**Computed Poisson's ratio and elastic constant C12 of crystals of space group P3m1**

I ran r2SCAN+D3(BJ) calculations in VASP 6.6.1 for 10 crystals of space group P3m1, and the table gives the Poisson's ratio and elastic constant C12 that came out of them.

<table>
<tr><th>crystal</th><th>Poisson's ratio</th><th>C12 (GPa)</th></tr>
<tr><td>HfPtS4</td><td>0.247</td><td>42.91</td></tr>
<tr><td>TiSeS</td><td>0.218</td><td>29.55</td></tr>
<tr><td>HfTiS4</td><td>0.245</td><td>30.68</td></tr>
<tr><td>ZrSeS</td><td>0.222</td><td>26.61</td></tr>
<tr><td>HfSeS</td><td>0.217</td><td>27.49</td></tr>
<tr><td>HfSnS4</td><td>0.241</td><td>32.74</td></tr>
<tr><td>InAlSb2</td><td>0.278</td><td>36.39</td></tr>
<tr><td>AlGaInSb3</td><td>0.278</td><td>35.51</td></tr>
<tr><td>GaInAs2</td><td>0.269</td><td>43.84</td></tr>
<tr><td>AlGaIn2Sb4</td><td>0.275</td><td>34.86</td></tr>
</table>

The series TiSeS 0.218, ZrSeS 0.222, HfSeS 0.217 differs in a single element, taken from successive rows of one group, yet the Poisson's ratio does not move steadily one way. As a tendency, the Poisson's ratio and the elastic constant C12 rise together in this table. The tendency does not hold for AlGaInSb3 and GaInAs2. The Poisson's ratio of AlGaInSb3 is 0.278 and that of GaInAs2 is 0.269, but the elastic constant C12 of AlGaInSb3, 35.51 GPa, is lower than the 43.84 GPa of GaInAs2. The mean Poisson's ratio is 0.275 for the 4 crystals that contain indium and 0.232 for all other crystals here.